Using the unnamed code with PBEsol, the mean nearest-neighbour distance, work function and density of states near the Fermi level were calculated for 13 films that contain sulfur, and the table below gives the values.

| crystal | crystal structure | film | mean nearest-neighbour distance (Å) | work function (eV) | DOS within 0.2 eV of the Fermi level (states/eV per atom) |
|---|---|---|---|---|---|
| TlNi2TeS(101) | – | 7 Å, Te at the surface | 2.369 | 4.4 | 1.02 |
| NbS(11-20) | NiAs type | 6.5 Å | 2.412 | 4.0 | 0.77 |
| TiCr2S4(001) | C2/m | 10.6 Å | 2.309 | 4.8 | 0.70 |
| ZrS(10-10) | NiAs type | 11.6 Å | 2.559 | 3.8 | 0.54 |
| Zr4S3N(10-10) | – | 12 Å, N at the surface | 2.468 | 3.0 | 0.51 |
| LuS(001) | – | 11 Å, Lu at the surface | 2.619 | 2.6 | 0.49 |
| Ta2CS(11-20) | R-3m | 8.1 Å | 2.234 | 4.1 | 0.49 |
| CuAsS(001) | – | 11 Å, As at the surface | 2.214 | 4.9 | 0.42 |
| Nb3S4(0001) | P6_3/m | 5.0 Å | 2.389 | 4.3 | 0.41 |
| Ni5P8S2(001) | – | 14 Å, S at the surface | 2.193 | 5.1 | 0.36 |
| Mn2ZnS3(001) | Immm | 5.3 Å | 2.436 | 4.6 | 0.35 |
| Hf3As2S3(10-10) | P-62m | 18.5 Å | 2.499 | 4.3 | 0.15 |
| Cu2GeS3(010) | Imm2 | 22.1 Å | 2.223 | 4.8 | 0.08 |

A tendency can be seen for the work function to be smaller in crystals whose mean nearest-neighbour distance is larger. An exception to the tendency is found in Mn2ZnS3(001) and Ta2CS(11-20), where the mean nearest-neighbour distance is larger for Mn2ZnS3(001) (2.436 Å versus 2.234 Å) while the work function of Mn2ZnS3(001) is larger (4.6 eV versus 4.1 eV). Further, the work function of Hf3As2S3(10-10) (4.3 eV) is larger than that of NbS(11-20) (4.0 eV), even though Hf3As2S3(10-10) has the larger mean nearest-neighbour distance of the two, with 2.499 Å against 2.412 Å. At one end of the range lies Ni5P8S2(001), with a work function of 5.1 eV. At the other lies LuS(001), with 2.6 eV.